This table gives 15 films with (110) faces and their ionisation energy and minimum direct gap. All values come from HSE06@PBE calculations run in GPAW 26.7.0. The calculations used structures relaxed beforehand with PBE.

| crystal | crystal structure | film | ionisation energy (eV) | minimum direct gap (eV) |
|---|---|---|---|---|
| RbNaICl(110) | P4mm | 9.7 Å | 6.4 | 4.878 |
| Ga5Bi2Sb3(110) | – | 11 Å, Bi at the surface | 4.4 | 0.977 |
| SiS2(110) | I-42d | 12.0 Å | 7.5 | 3.622 |
| AlN(110) | zinc blende | 9.3 Å | 6.6 | 4.113 |
| Ga2SbP(110) | – | 9 Å, P at the surface | 5.2 | 0.851 |
| CsAu(110) | CsCl type | 15.5 Å | 3.9 | 1.621 |
| LiAgF2(110) | I-42d | 3.7 Å | 7.7 | 4.536 |
| Na2BrF(110) | P4/mmm | 5.6 Å | 8.1 | 6.170 |
| MgZnTe2(110) | Pmc2_1 | 3.9 Å | 6.1 | 3.219 |
| SnPbO2(110) | Imma | 7.9 Å | 5.1 | 2.604 |
| SnSeS(110) | Imma | 8.1 Å | 6.4 | 1.416 |
| GaN(110) | zinc blende | 9.6 Å | 6.6 | 2.628 |
| BP(110) | zinc blende | 16.1 Å | 5.9 | 2.362 |
| SnSiO4(110) | I4_1/amd | 9.3 Å | 9.2 | 3.388 |
| LiZnN(110) | half-Heusler | 8.7 Å | 4.8 | 1.469 |

The smallest minimum direct gap is found for Ga2SbP(110), with 0.851 eV. The largest is found for Na2BrF(110), with 6.170 eV. The minimum direct gap and the ionisation energy tend to rise together. A larger minimum direct gap usually goes with a higher ionisation energy. RbNaICl(110) and SnSiO4(110) are an exception. RbNaICl(110) has the larger minimum direct gap (4.878 eV against 3.388 eV). Yet its ionisation energy is lower, at 6.4 eV against 9.2 eV. The 3 crystals that contain gallium have a mean minimum direct gap of 1.485 eV. The others have a mean of 3.283 eV.